In this experiment the lattice parameter a, density and formation energy of 7 crystals of space group P-43m that contain antimony were computed with PBE, and the unnamed code was used for all runs. The table collects the results.

\begin{tabular}{lrrr}
\hline
crystal & a (Å) & density (g/cm³) & formation energy (eV/atom) \\
\hline
AlB3Sb4 & 5.5350 & 5.35 & 0.406 \\
Al3BSb4 & 5.9963 & 4.46 & 0.072 \\
AlIn3Sb4 & 6.5308 & 5.12 & -0.127 \\
NaSc3HgSb4 & 6.7372 & 4.59 & -0.299 \\
Y4Sb2S3 & 6.7456 & 3.76 & -1.051 \\
Y4Sb2Se3 & 6.9066 & 4.21 & -1.003 \\
Y4Sb2Te3 & 7.1765 & 4.41 & -0.774 \\
\hline
\end{tabular}

As a rule, where the lattice parameter a is larger, the formation energy is lower. The lattice parameter a of Y4Sb2Te3 is larger than that of Y4Sb2S3, 7.1765 Å compared with 6.7456 Å, and still its formation energy is higher: -0.774 eV/atom for Y4Sb2Te3, -1.051 eV/atom for Y4Sb2S3.

The lattice parameter a increases step by step in the series Y4Sb2S3 6.7456 Å, Y4Sb2Se3 6.9066 Å, Y4Sb2Te3 7.1765 Å, in which one element descends through its group. The largest lattice parameter a in this set belongs to Y4Sb2Te3 (7.1765 Å) and the smallest to AlB3Sb4 (5.5350 Å).